**Comparison of films with (100) faces by minimum direct gap, ionisation energy and electron affinity**

This entry collects 8 films with (100) faces. For each one, the minimum direct gap, ionisation energy and electron affinity were calculated with r2SCAN, and the runs were done in VASP. The crystal structures were relaxed beforehand with PBEsol, a different method from the one used for the values here.

| crystal | crystal structure | film | minimum direct gap (eV) | ionisation energy (eV) | electron affinity (eV) |
|---|---|---|---|---|---|
| AlGaInBiSb4(100) | I-4 | 12.8 Å | 0.7 | 5.1 | 4.3 |
| Zn3CdHgSe5(100) | Imm2 | 6.2 Å | 1.6 | 5.5 | 3.9 |
| GaInTe5(100) | I-4 | 11.9 Å | 1.2 | 5.6 | 4.4 |
| SiGe(100) | C2/m | 12.8 Å, H-capped | 1.1 | 4.7 | 3.6 |
| CsHF2(100) | I4/mcm | 6.1 Å | 7.3 | 8.0 | 0.7 |
| Pb2SeS(100) | P4/nmm | 8.6 Å | 1.4 | 4.7 | 3.4 |
| ZrO2(100) | P4_2/nmc | 14.3 Å | 4.0 | 6.0 | 2.0 |
| Li2CdSiO4(100) | C2/m | 14.4 Å | 2.6 | 2.8 | 0.5 |

There is a general tendency for a larger minimum direct gap to go with a smaller electron affinity. Do not expect it to hold for every pair. Zn3CdHgSe5(100) runs against this trend. Its minimum direct gap is larger than that of SiGe(100) (1.6 eV against 1.1 eV), yet its electron affinity is larger (3.9 eV against 3.6 eV). The largest minimum direct gap in the table belongs to CsHF2(100), at 7.3 eV. At the other end, AlGaInBiSb4(100) has the smallest minimum direct gap, at 0.7 eV.